Computed band gap, volume per atom and Young's modulus across crystals of two elements

We ran vdW-DF calculations in SIESTA for 12 crystals of two elements. The table gives the resulting band gap, volume per atom and Young's modulus for each of them.

```
crystal     structure  band gap (eV)  volume per atom (Å³)  Young's modulus (GPa)
Si3N4           I-43d            4.1                 9.990                  374.3
ZnO         rock salt            1.0                10.505                  203.0
Si3N4          P6_3/m            4.3                10.863                  308.4
Co3Mo      Cu3Au type            0.0                11.928                  328.8
TaCo3      Cu3Au type            0.0                12.434                  309.8
ZnO       zinc blende            1.0                12.866                  131.8
ZnO          P4_2/mnm            1.1                13.406                  108.5
ZnCu        CsCl type            0.0                13.772                   83.5
OsS2             Pa-3            0.0                16.007                  298.6
LiAg        CsCl type            0.0                16.665                   50.9
LiMg        CsCl type            0.0                20.601                   44.0
Mg2Si    antifluorite            0.4                22.167                  106.0
```

The Young's modulus spans from 44.0 GPa for LiMg up to 374.3 GPa for Si3N4 (I-43d). The volume per atom and the Young's modulus pull in opposite directions. A larger volume per atom usually means a lower Young's modulus. Not every crystal fits, though. TaCo3 has a volume per atom of 12.434 Å³ against 10.505 Å³ for ZnO (rock salt), but its Young's modulus, at 309.8 GPa, is higher than the 203.0 GPa of ZnO (rock salt). OsS2 does not follow the tendency either. Its volume per atom of 16.007 Å³ is larger than the 12.866 Å³ of ZnO (zinc blende), while its Young's modulus of 298.6 GPa is higher than that of ZnO (zinc blende), which is 131.8 GPa.